## Comparison of films that contain mercury by surface energy, ionisation energy and minimum direct gap

The table below lists the surface energy, ionisation energy and minimum direct gap of 12 films that contain mercury. All values were calculated with PBE in Quantum ESPRESSO.

```
crystal           crystal structure    film  surface energy (J/m²)  ionisation energy (eV)  minimum direct gap (eV)
ZnHg4Se5(11-20)                 R3m   8.7 Å                   0.11                    5.43                      0.7
HgCdSe2(11-20)                 P3m1   4.4 Å                   0.14                    5.72                      1.7
Hg3TeSe2(010)                  Imm2   6.8 Å                   0.16                    5.11                      0.5
CdHgAsI(11-20)                  R3m   4.6 Å                   0.09                    5.54                      2.2
CdHg4Te5(100)                 I-4m2   4.7 Å                   0.10                    5.15                      1.3
CdHg4Se5(100)                 I-4m2   4.4 Å                   0.11                    5.44                      1.2
Cd3Hg2Te4Se(100)              I-4m2   4.6 Å                   0.14                    5.26                      1.4
AlInHgO4(11-20)                 R3m   5.0 Å                   0.49                    6.74                      1.7
Hg5Te3Se2(100)                   C2  15.4 Å                   0.20                    5.43                      0.4
HgCdTe2(11-20)                 P3m1   9.4 Å                   0.12                    5.23                      1.1
ZnHgSe2(11-20)                 P3m1   6.3 Å                   0.15                    5.73                      1.4
HgSnPN(11-20)                  P3m1   3.9 Å                   0.33                    5.15                      1.3
```

At 0.49 J/m², AlInHgO4(11-20) tops the table in surface energy, while CdHgAsI(11-20) sits at the bottom with 0.09 J/m². In this table the minimum direct gap and the surface energy show no clear relation to each other.